For each of 11 crystals of two elements, the table lists the Fermi velocity, maximum atomic spin moment and density. These are computed values, obtained with PBE as implemented in VASP.

| crystal | mean Fermi velocity (×10⁵ m/s) | max. spin moment of an atom (μB) | density (g/cm³) |
|---|---|---|---|
| EuCu (CsCl type) | 2.99 | 6.6 | 7.5 |
| CaSm (R-3m) | 0.88 | 5.7 | 3.9 |
| Mn2Pd (P-3m1) | 3.02 | 3.5 | 8.1 |
| FePd3 (I4/mmm) | 2.96 | 3.3 | 10.6 |
| CrP (rock salt) | 4.74 | 2.8 | 4.7 |
| Fe3Pt (P2/m) | 3.56 | 2.8 | 11.5 |
| FeNi3 (P-6m2) | 2.50 | 2.5 | 8.7 |
| Co3Ir (Cmmm) | 2.95 | 1.9 | 12.8 |
| VO (rock salt) | 3.06 | 1.6 | 5.8 |
| Al2Co (CdI2 type) | 4.63 | 0.6 | 4.6 |
| Co2Si (antifluorite) | 2.98 | 0.2 | 6.6 |

The largest maximum atomic spin moment in the table belongs to EuCu, at 6.6 μB. The smallest belongs to Co2Si, at 0.2 μB. Sorting the crystals by Fermi velocity does not bring the maximum atomic spin moment into any recognisable order. The mean maximum atomic spin moment is 0.9 μB for the 3 crystals that contain cobalt and 3.6 μB for all others. Compare EuCu and Mn2Pd. Their Fermi velocity is close (2.99 ×10⁵ m/s against 3.02 ×10⁵ m/s), their maximum atomic spin moment is not (6.6 μB against 3.5 μB).

As a rule, PBE overestimates volumes slightly compared with measurement, so the densities it gives are slightly too low.